Table of density of states near the Fermi level, net spin moment per atom, degree of spin polarisation near the Fermi level and Fermi velocity for crystals that contain cobalt

Below, the density of states near the Fermi level, net spin moment per atom, degree of spin polarisation near the Fermi level and Fermi velocity are listed for 13 crystals that contain cobalt. These values were obtained from calculations with LDA in Quantum ESPRESSO 7.5.

| crystal | DOS within 0.2 eV of the Fermi level (states/eV per atom) | net moment per atom (μB) | degree of spin polarisation (%) | mean Fermi velocity (×10⁵ m/s) |
|---|---|---|---|---|
| CrCdFeCo (F-43m) | 1.3 | 1.71 | 43.11 | 1.2 |
| VAlFeCo (F-43m) | 1.0 | 0.21 | 53.38 | 1.6 |
| HfCoSi (half-Heusler) | 1.7 | 0.13 | 9.17 | 1.6 |
| CoO (rock salt) | 1.9 | 1.19 | 66.16 | 1.8 |
| VAlCo2 (Heusler) | 0.9 | 0.42 | 29.46 | 1.9 |
| AlCo2Ru (Heusler) | 1.0 | 0.92 | 36.06 | 2.2 |
| CoNi2Cu (Cmmm) | 1.2 | 0.64 | 70.45 | 2.3 |
| FeCo3 (Cu3Au type) | 1.3 | 1.72 | 34.98 | 2.7 |
| CoCuAg (I4mm) | 1.0 | 0.53 | 72.79 | 2.9 |
| FeCo (CsCl type) | 0.8 | 2.19 | 62.14 | 3.5 |
| MnCoAgSn (F-43m) | 0.8 | 1.01 | 33.95 | 3.6 |
| In2CoNi (P4/mmm) | 0.6 | 0.11 | 2.80 | 4.2 |
| MnCo2Si (Heusler) | 0.3 | 1.25 | 63.58 | 4.6 |

The density of states near the Fermi level ranges from 0.3 states/eV per atom for MnCo2Si to 1.9 states/eV per atom for CoO. Where the density of states near the Fermi level is higher, the Fermi velocity is mostly lower. Against this tendency, FeCo3 has a higher density of states near the Fermi level than VAlFeCo (1.3 states/eV per atom against 1.0 states/eV per atom) and still a higher Fermi velocity (2.7 ×10⁵ m/s against 1.6 ×10⁵ m/s). A further exception is found for CoO and CrCdFeCo: CoO has the higher density of states near the Fermi level (1.9 states/eV per atom against 1.3 states/eV per atom), yet its Fermi velocity is higher than that of CrCdFeCo (1.8 ×10⁵ m/s against 1.2 ×10⁵ m/s).